# Crystals that contain selenium: shortest interatomic distances

Listed here are 14 crystals that contain selenium with their shortest interatomic distances, calculated with PBE in the unnamed plane-wave code. Unlike the other columns, the mean atomic mass comes from the formula, not from the calculations.

| crystal | structure | mean atomic mass (u) | shortest distance (Å) |
|---|---|---|---|
| MgSe | rock salt | 51.6 | 2.75 |
| MgSe | wurtzite | 51.6 | 2.60 |
| CaSe | rock salt | 59.5 | 2.98 |
| CaTiSe3 | cubic perovskite | 65.0 | 2.50 |
| Zr2BSe | P6_3/mmc | 68.1 | 2.43 |
| ZnSe | zinc blende | 72.2 | 2.48 |
| GeSe | wurtzite | 75.8 | 2.60 |
| CaSnSe3 | cubic perovskite | 79.1 | 2.65 |
| CdGa2Se4 | I-4 | 81.1 | 2.46 |
| ZrSe2 | fluorite | 83.1 | 2.86 |
| CdSe | wurtzite | 95.7 | 2.68 |
| CdSe | zinc blende | 95.7 | 2.68 |
| SnSe | rock salt | 98.8 | 3.03 |
| WSe2 | rutile | 113.9 | 2.51 |

We find no clear link between the mean atomic mass and the shortest interatomic distance here. The shortest interatomic distance ranges from 2.43 Å for Zr2BSe to 3.03 Å for SnSe.